This table collects 7 crystals of the CdI2 type together with their formation energy, mean nearest-neighbour distance and lattice parameter c. The values come from calculations with PET-MAD-S 1.6, run in UPET. You do not need a calculation for the mean atomic mass: it comes straight from the formula.

| crystal | mean atomic mass (u) | formation energy (eV/atom) | mean nearest-neighbour distance (Å) | c (Å) |
|---|---|---|---|---|
| V2C | 38 | -0.5974 | 2.013 | 4.535 |
| Ta2C | 125 | -0.7180 | 2.193 | 4.927 |
| Nb2C | 66 | -0.6144 | 2.196 | 5.016 |
| Na2F | 22 | -1.8522 | 2.370 | 5.988 |
| RhRu2 | 102 | 0.0637 | 2.642 | 6.586 |
| IrTe2 | 149 | -0.3099 | 2.669 | 5.449 |
| PtBi2 | 204 | -0.2131 | 2.780 | 5.413 |

As a general tendency, the mean nearest-neighbour distance is larger where the lattice parameter c is larger. The trend is not followed by Na2F and PtBi2. The lattice parameter c of Na2F is larger (5.988 Å, against 5.413 Å for PtBi2), while the mean nearest-neighbour distance of Na2F, at 2.370 Å, is smaller than the 2.780 Å of PtBi2. The lattice parameter c runs from 4.535 Å for V2C up to 6.586 Å for RhRu2.